**Crystals of space group F-43m that contain fluorine: calculated Young's modulus, lattice parameter a and transverse speed of sound**

For 7 crystals of space group F-43m that contain fluorine I calculated the Young's modulus, lattice parameter a and transverse speed of sound with PET-MAD-S 1.6, using UPET. The results are in the table.

| crystal | Young's modulus (GPa) | a (Å) | transverse speed of sound (km/s) |
|---|---|---|---|
| KNaNiF6 | 32 | 7.82 | 1.946 |
| NaTlGeF6 | 43 | 8.27 | 1.836 |
| RbKAlAgF6 | 52 | 8.42 | 2.149 |
| TlAgGeF6 | 29 | 8.46 | 1.381 |
| CsNaGeF6 | 29 | 8.48 | 1.718 |
| CsKPdF6 | 16 | 8.67 | 1.203 |
| KAgSnF6 | 26 | 8.73 | 1.574 |

In terms of transverse speed of sound, RbKAlAgF6 was at the top with 2.149 km/s and CsKPdF6 at the bottom with 1.203 km/s. Crystals with a higher transverse speed of sound mostly had a higher Young's modulus as well. One exception was KNaNiF6: its transverse speed of sound was higher than that of NaTlGeF6 (1.946 km/s against 1.836 km/s), yet its Young's modulus was lower (32 GPa against 43 GPa).